Crystals of space group P3m1 compared by maximum zone-centre phonon frequency without LO shift, effective hole mass and minimum optical phonon frequency

For 7 crystals of space group P3m1, the maximum zone-centre phonon frequency without LO shift, effective hole mass and minimum optical phonon frequency shown below come from calculations with PBEsol, run in Quantum ESPRESSO 7.5.

| crystal | max. phonon at Γ, no LO shift (cm⁻¹) | hole mass (mₑ) | min. optical phonon at Γ (cm⁻¹) |
|---|---|---|---|
| YAgSe2 | 209 | 0.40 | 64 |
| MgCdTe2 | 245 | 0.29 | 31 |
| Ga2AsP | 351 | 0.15 | 63 |
| YScN2 | 547 | 0.44 | 225 |
| ScIn3N4 | 615 | 0.30 | 65 |
| Al3InN4 | 808 | 0.71 | 94 |
| InB2PN2 | 963 | 0.32 | 118 |

Looking at effective hole mass alone, Al3InN4 leads with 0.71 mₑ, and Ga2AsP trails with 0.15 mₑ. As a rule, effective hole mass and minimum optical phonon frequency rise together in this table. The tendency has exceptions, among them YAgSe2 and ScIn3N4. Although the effective hole mass of YAgSe2 is larger, at 0.40 mₑ against 0.30 mₑ, its minimum optical phonon frequency is lower: 64 cm⁻¹ against 65 cm⁻¹. For effective hole mass, the 4 crystals that contain nitrogen average 0.44 mₑ, against 0.28 mₑ for the others.